# Results on electron affinity, ionisation energy and minimum direct gap for films with (110) faces

Calculations with VASP at the r2SCAN level have now been completed for 12 films with (110) faces, and the table gives their electron affinity, ionisation energy and minimum direct gap. All structures come from an earlier relaxation with PBEsol.

| crystal | crystal structure | film | electron affinity (eV) | ionisation energy (eV) | minimum direct gap (eV) |
|---|---|---|---|---|---|
| YScN2(110) | P4/mmm | 11.7 Å | 2.914 | 3.297 | 0.4 |
| ScInN2(110) | P4/mmm | 9.1 Å | 3.453 | 3.877 | 1.0 |
| C(110) | diamond | 3.8 Å, H-capped | 0.726 | 3.933 | 3.2 |
| PbSe(110) | rock salt | 10.8 Å | 4.259 | 4.466 | 0.3 |
| YbH2(110) | Pnma | 4.4 Å | 1.182 | 4.634 | 3.5 |
| SnC(110) | zinc blende | 7.1 Å, H-capped | 2.274 | 4.726 | 2.5 |
| Pb5TeSe4(110) | C2/m | 8.2 Å | 3.576 | 4.803 | 1.2 |
| MgO(110) | rock salt | 11.9 Å | 2.164 | 4.831 | 2.7 |
| MgSiAs2(110) | I-42d | 6.3 Å | 4.729 | 5.299 | 0.6 |
| Si(110) | C2/m | 6.5 Å, H-capped | 3.001 | 5.370 | 2.6 |
| KF(110) | rock salt | 9.4 Å | 0.422 | 5.946 | 5.5 |
| BeSe(110) | zinc blende | 10.9 Å | 3.413 | 6.253 | 3.4 |

Crystals with a larger electron affinity mostly have a smaller minimum direct gap, though not in every case. Against this trend, Pb5TeSe4(110) has a larger electron affinity than YScN2(110) (3.576 eV and 2.914 eV), but its minimum direct gap of 1.2 eV is larger than the 0.4 eV of YScN2(110). Another exception concerns BeSe(110) and SnC(110). With 3.413 eV against 2.274 eV, BeSe(110) has the larger electron affinity of the two, but its minimum direct gap (3.4 eV) is larger than that of SnC(110) (2.5 eV). Ranked by minimum direct gap, KF(110) stands at the top with 5.5 eV and PbSe(110) at the bottom with 0.3 eV.